The following table holds results for 9 films with (10-10) faces, namely their mean nearest-neighbour distance and surface energy. These were computed with PET-MAD-S 1.6 in UPET.

```json
[
  {"crystal": "ScAlN2(10-10)", "crystal structure": "R-3m", "film": "4.4 Å", "mean nearest-neighbour distance (Å)": 1.9319, "surface energy (J/m²)": 2.99},
  {"crystal": "Ru2B3(10-10)", "crystal structure": "P6_3/mmc", "film": "5.0 Å", "mean nearest-neighbour distance (Å)": 1.9693, "surface energy (J/m²)": 2.85},
  {"crystal": "Ti2CN(10-10)", "crystal structure": "P-3m1", "film": "5.2 Å", "mean nearest-neighbour distance (Å)": 2.0453, "surface energy (J/m²)": 2.69},
  {"crystal": "MoN(10-10)", "crystal structure": "NiAs type", "film": "10.0 Å", "mean nearest-neighbour distance (Å)": 2.1284, "surface energy (J/m²)": 1.58},
  {"crystal": "Zr3CN2(10-10)", "crystal structure": "P-3m1", "film": "8.5 Å", "mean nearest-neighbour distance (Å)": 2.1585, "surface energy (J/m²)": 2.89},
  {"crystal": "NiS(10-10)", "crystal structure": "NiAs type", "film": "8.8 Å", "mean nearest-neighbour distance (Å)": 2.3133, "surface energy (J/m²)": 0.44},
  {"crystal": "Al3Cu2(10-10)", "crystal structure": "P-3m1", "film": "3.6 Å", "mean nearest-neighbour distance (Å)": 2.4638, "surface energy (J/m²)": 1.71},
  {"crystal": "ZnTe(10-10)", "crystal structure": "wurtzite", "film": "7.5 Å", "mean nearest-neighbour distance (Å)": 2.5692, "surface energy (J/m²)": 0.31},
  {"crystal": "ScAgGe(10-10)", "crystal structure": "P-62m", "film": "15.7 Å", "mean nearest-neighbour distance (Å)": 2.6911, "surface energy (J/m²)": 1.52}
]
```

The mean nearest-neighbour distance ranges from 1.9319 Å for ScAlN2(10-10) to 2.6911 Å for ScAgGe(10-10). In this table, a higher surface energy mostly goes along with a smaller mean nearest-neighbour distance. One exception is Zr3CN2(10-10) compared with Ti2CN(10-10): its surface energy is higher, 2.89 J/m² against 2.69 J/m², but its mean nearest-neighbour distance of 2.1585 Å is larger than the 2.0453 Å of Ti2CN(10-10).